**Crystals that contain iron compared by net spin moment per atom and density**

For 11 crystals that contain iron we have calculated the net spin moment per atom and density with PBE, using the unnamed code, and the results are collected in the following table.

| crystal | structure | net moment per atom (μB) | density (g/cm³) |
|---|---|---|---|
| Fe2NiPt | P2/m | 1.61 | 11.9 |
| MnFe4Pd11 | Cm | 1.23 | 10.3 |
| Fe2Ni5Rh | Pmmm | 1.24 | 9.1 |
| FeCo | Fd-3m | 2.09 | 8.4 |
| Fe7Co5Ni2 | Cmmm | 2.11 | 8.3 |
| Fe3Ni5B4 | Pm | 0.56 | 7.8 |
| Fe3NiSbAs7 | Pm | 0.08 | 7.4 |
| FeCoB2 | Pmma | 0.20 | 7.2 |
| FeCo3Ni2P4 | Pm | 0.06 | 6.7 |
| Ti4Fe3Co | Im-3m | 0.11 | 6.7 |
| CrFeO3 | R-3 | 0.40 | 5.2 |

We can see a general tendency here: where the net spin moment per atom is larger, the density is mostly higher as well. The tendency does not hold for Fe7Co5Ni2 and MnFe4Pd11. With a larger net spin moment per atom (2.11 μB against 1.23 μB), Fe7Co5Ni2 still has a lower density (8.3 g/cm³ against 10.3 g/cm³). The crystals CrFeO3 and Fe3NiSbAs7 also go against the tendency. With 0.40 μB against 0.08 μB, CrFeO3 has the larger net spin moment per atom of the two, but its density (5.2 g/cm³) is lower than the 7.4 g/cm³ of Fe3NiSbAs7. The net spin moment per atom is largest for Fe7Co5Ni2, where it reaches 2.11 μB, and smallest for FeCo3Ni2P4, where it comes to 0.06 μB. The volumes obtained with PBE generally lie slightly above the measured values, and the densities therefore slightly below.